**Crystals of space group Amm2: calculated volume per atom, density of states near the Fermi level, density and formation energy**

We calculated the volume per atom, density of states near the Fermi level, density and formation energy of 9 crystals of space group Amm2 with r2SCAN in the unnamed code. The results are collected in the table below.

<table>
<tr><th>crystal</th><th>volume per atom (Å³)</th><th>DOS within 0.2 eV of the Fermi level (states/eV per atom)</th><th>density (g/cm³)</th><th>formation energy (eV/atom)</th></tr>
<tr><td>BaSrRu2O6</td><td>12.65</td><td>0.612</td><td>6.9</td><td>-1.9095</td></tr>
<tr><td>Ti3CoPd2Ge3</td><td>14.86</td><td>0.702</td><td>7.9</td><td>-0.6471</td></tr>
<tr><td>TiTaAl4</td><td>15.78</td><td>0.380</td><td>5.9</td><td>-0.3849</td></tr>
<tr><td>InCuSn</td><td>20.66</td><td>0.318</td><td>8.0</td><td>0.1109</td></tr>
<tr><td>TiVSi4</td><td>13.48</td><td>0.445</td><td>4.3</td><td>-0.4041</td></tr>
<tr><td>Ta3Nb2N5</td><td>10.81</td><td>0.036</td><td>12.3</td><td>-1.3369</td></tr>
<tr><td>TiNbSi4</td><td>14.52</td><td>0.387</td><td>4.8</td><td>-0.4761</td></tr>
<tr><td>Y3Mg3Ag2Au</td><td>23.08</td><td>0.883</td><td>6.0</td><td>-0.2371</td></tr>
<tr><td>CsSN</td><td>26.06</td><td>0.923</td><td>3.8</td><td>0.0066</td></tr>
</table>

InCuSn has the highest formation energy, 0.1109 eV/atom. BaSrRu2O6 has the lowest, -1.9095 eV/atom. The formation energy and the volume per atom tend to rise together: a higher formation energy usually goes with a larger volume per atom. TiVSi4 and Ti3CoPd2Ge3 do not follow this tendency. TiVSi4 has the higher formation energy (-0.4041 eV/atom against -0.6471 eV/atom), but its volume per atom is smaller (13.48 Å³ against 14.86 Å³).